### Crystals of space group P3m1 that contain tellurium: band gap, density and lattice parameter c

Calculated values of band gap, density and lattice parameter c for 7 crystals of space group P3m1 that contain tellurium follow. Method: SCAN. Program: GPAW.

```
crystal,band gap (eV),density (g/cm³),c (Å)
ZnCdTe2,1.08,5.8,7.346
Zn2TeSe,0.95,5.6,6.804
Zn2TeS,0.69,5.1,6.657
Cd2TeSe,0.56,5.7,7.305
Cd2TeS,0.39,5.4,7.169
HgCdTe2,0.00,6.9,7.529
Hg2TeSe,0.00,8.0,7.325
```

A higher density mostly goes with a larger lattice parameter c in this table. Zn2TeSe has a higher density than Cd2TeS (5.6 g/cm³ against 5.4 g/cm³). Its lattice parameter c is nevertheless smaller: 6.804 Å against 7.169 Å.